**Computed distance to the site's neighbours and maximum gap near the Fermi level, point defects in crystals that contain selenium**

The table lists the distance to the site's neighbours and maximum gap near the Fermi level of 10 point defects in crystals that contain selenium, calculated with PBEsol in GPAW 26.7.0.

| crystal | crystal structure | defect | mean distance to neighbours (Å) | max. gap near the Fermi level (eV) |
|---|---|---|---|---|
| HfSeS | – | 25% I, sheet | 2.959 | 0.5 |
| CaSe | rock salt | Cu-doped, cell of 32 atoms | 2.805 | 1.8 |
| ZnCdSe2 | P3m1 | 12.5% Cl | 2.650 | 0.5 |
| GaSe | – | Te-doped, sheet, cell of 36 atoms | 2.632 | 2.0 |
| MoSeS | – | 8.33% As, sheet | 2.567 | 1.6 |
| PtSnSe4 | – | 25% Al, sheet | 2.562 | 0.7 |
| GeSnSe2S2 | – | 16.7% Ga, sheet | 2.555 | 0.3 |
| GaInSe2 | – | Si-doped, sheet, cell of 36 atoms | 2.435 | 1.4 |
| BeSe | zinc blende | Te-doped, cell of 54 atoms | 2.361 | 2.4 |
| Zn2SeS | R3m | 14.3% P | 2.291 | 1.5 |

At 2.959 Å, the distance to the site's neighbours of HfSeS with 25% I is the largest. At 2.291 Å, that of Zn2SeS with 14.3% P is the smallest. Across this table, distance to the site's neighbours and maximum gap near the Fermi level vary without a clear connection. ZnCdSe2 with 12.5% Cl and Te-doped GaSe nearly match in distance to the site's neighbours (2.650 Å, 2.632 Å). In maximum gap near the Fermi level they clearly do not (0.5 eV, 2.0 eV).